### Distance to the site's neighbours, substitution energy and change in volume per atom for a set of lead-doped crystals

Using UPET 0.3.1 with PET-MAD-S 1.6, I obtained distance to the site's neighbours, substitution energy and change in volume per atom for 12 lead-doped crystals. These are listed in the table.

```
crystal,crystal structure,defect,mean distance to neighbours (Å),substitution energy (eV),change in volume (%)
HfTi3N4,R-3m,"Pb-doped, cell of 32 atoms",2.3497,8.637,4.2
ZrHfCN,P4/mmm,"Pb-doped, cell of 32 atoms",2.4744,6.340,2.3
Al2InP3,P3m1,"Pb-doped, −2.4% biaxial strain in the (0001) plane, cell of 24 atoms",2.5806,1.552,0.9
Al4Ga2AsP5,Cm,"Pb-doped, cell of 36 atoms",2.6071,2.246,2.0
Ni2CuSn,Amm2,"Pb-doped, cell of 32 atoms",2.7000,1.115,1.0
Al3Ni2,P-3m1,"Pb-doped, cell of 30 atoms",2.7865,1.831,2.3
BaZnPdSb2,P4/nmm,"Pb-doped, cell of 30 atoms",2.8207,0.411,0.5
Mo,bcc,"Pb-doped, cell of 32 atoms",2.8315,1.953,1.0
Li2AlAg,F-43m,"Pb-doped, cell of 32 atoms",2.8405,-0.200,2.7
MgSc2Ga2,P4/mbm,"Pb-doped, cell of 30 atoms",2.9444,-0.043,0.2
Ge2Sb2Te5,Cm,"Pb-doped, cell of 36 atoms",3.1832,-0.594,0.7
ThSb2,Cmme,"Pb-doped, +1.5% biaxial strain in the (110) plane, cell of 24 atoms",3.3215,1.668,0.4
```

On the whole, a larger distance to the site's neighbours goes with a lower substitution energy in this table. This does not hold for Pb-doped Mo and Pb-doped Al2InP3. Although Pb-doped Mo has the larger distance to the site's neighbours (2.8315 Å against 2.5806 Å), its substitution energy of 1.953 eV is higher than that of Pb-doped Al2InP3, 1.552 eV. Of all the crystals, Pb-doped HfTi3N4 has the highest substitution energy, at 8.637 eV, and Pb-doped Ge2Sb2Te5 has the lowest, at −0.594 eV.